## Calculated bulk modulus and lattice parameter c of crystals of space group Pmn2_1 that contain nitrogen

For 13 crystals of space group Pmn2_1 that contain nitrogen, we calculated the bulk modulus and lattice parameter c using PBEsol as implemented in VASP 6.6.1, and the results are collected here.

\begin{tabular}{lrr}
\hline
crystal & bulk modulus (GPa) & c (Å) \\
\hline
SiCN2 & 203.42 & 6.1517 \\
Ga2PN & 115.87 & 5.6993 \\
AlGaPN & 114.16 & 5.6571 \\
Al2PN & 119.32 & 5.5002 \\
GaInN2 & 156.29 & 5.4089 \\
GaBPN & 170.74 & 5.2689 \\
ZrTiN & 197.05 & 5.1371 \\
ScGaN2 & 156.98 & 5.1267 \\
HfTiN & 205.77 & 5.0719 \\
ScInN2 & 141.16 & 4.9154 \\
B2PN & 228.32 & 4.7169 \\
RuAsN & 239.56 & 4.6887 \\
TiWN & 288.39 & 4.6806 \\
\hline
\end{tabular}

The lattice parameter c and the bulk modulus broadly move in opposite directions: where the lattice parameter c is larger, the bulk modulus is mostly lower. The trend does not hold for SiCN2 and ScInN2. Although SiCN2 has the larger lattice parameter c (6.1517 Å versus 4.9154 Å), its bulk modulus of 203.42 GPa is higher than the 141.16 GPa of ScInN2.